## Table: densities of states near the Fermi level of crystals of two elements

The table lists densities of states near the Fermi level for 12 crystals of two elements, calculated with LDA in FLEUR MaX-R8.1. Geometries come from an earlier relaxation with PBE. Only the mean atomic mass is not computed here. It is derived from the formula.

```
crystal,structure,mean atomic mass (u),DOS within 0.2 eV of the Fermi level (states/eV per atom)
GaIr3,P6_3/mmc,161.6,1.023
Ti2Sb,I4/mmm,72.5,0.959
Ni3Sb,Cu3Au type,74.5,0.929
MoN,P-62m,55.0,0.865
MgRh,CsCl type,63.6,0.663
TaNi3,Pmmn,89.3,0.631
Al4In,I4/mmm,44.5,0.437
Al5Ni,C2/m,32.3,0.385
Ta2C,P-31m,124.6,0.375
LiCd,Fd-3m,59.7,0.341
LiIn,Fd-3m,60.9,0.208
FeTe2,Pnnm,103.7,0.169
```

No clear link between the mean atomic mass and the density of states near the Fermi level is visible here. GaIr3 has the highest density of states near the Fermi level (1.023 states/eV per atom), FeTe2 the lowest (0.169 states/eV per atom).